Computed values of maximum gap near the Fermi level and defect formation energy for point defects in crystals that contain aluminium

In the following table I have gathered the maximum gap near the Fermi level and defect formation energy of 16 point defects in crystals that contain aluminium, which were obtained from PBEsol calculations carried out in Quantum ESPRESSO 7.5.

```
crystal,crystal structure,defect,max. gap near the Fermi level (eV),defect formation energy (eV)
ScAlO3,R3c,"Al vacancy, cell of 39 atoms",4.42,12.3
YScAlN3,P3m1,"Y vacancy, cell of 23 atoms",0.70,7.9
Al3InO6,Cm,"O vacancy (next to 3 Al), cell of 29 atoms",2.52,6.6
AlGaO3,Cm,"O vacancy (next to 3 Al), cell of 29 atoms",1.87,6.5
LaAlO3,R-3c,"O vacancy, cell of 39 atoms",2.18,6.3
AlGa2N3,Cmc2_1,"N vacancy (site 2 of 3), cell of 23 atoms",1.82,4.1
Al2S3,R-3c,"Al vacancy, cell of 29 atoms",2.10,3.3
ScAlCO,P6_3mc,"C vacancy, cell of 31 atoms",0.82,2.6
AlInCu2O4,P2/m,"Cu vacancy (site 1 of 2), cell of 31 atoms",1.42,0.9
Al2GaAsP2,Imm2,"Al-on-Ga antisite, cell of 30 atoms",1.33,-0.3
La3Al3N2O6,Cm,"La-on-Al antisite (3-fold site), cell of 28 atoms",2.49,-0.7
AlGa2As3,Imm2,"O interstitial, cell of 31 atoms",0.94,-1.5
GaAlN2,P3m1,"Al-on-Ga antisite, +0.5% biaxial strain in the (0001) plane, cell of 36 atoms",2.92,-1.8
AlGaIn2N4,I-4,"Al-on-In antisite (site 1 of 2), cell of 32 atoms",1.04,-2.4
ScAl2In3N6,Cm,"Al-on-In antisite (site 3 of 3), cell of 36 atoms",1.29,-2.4
Zn2AlGa3O8,R-3m,"Al-on-Ga antisite, cell of 28 atoms",2.89,-2.9
```

The two ends of the range of maximum gap near the Fermi level are the Al vacancy in ScAlO3, with the largest maximum gap near the Fermi level of 4.42 eV, and the Y vacancy in YScAlN3, with the smallest maximum gap near the Fermi level of 0.70 eV. In this table, the defect formation energy and the maximum gap near the Fermi level do not seem to be related in any clear way. It is assumed that the defects are neutral, and the energies correspond to exchanging atoms with the pure elements.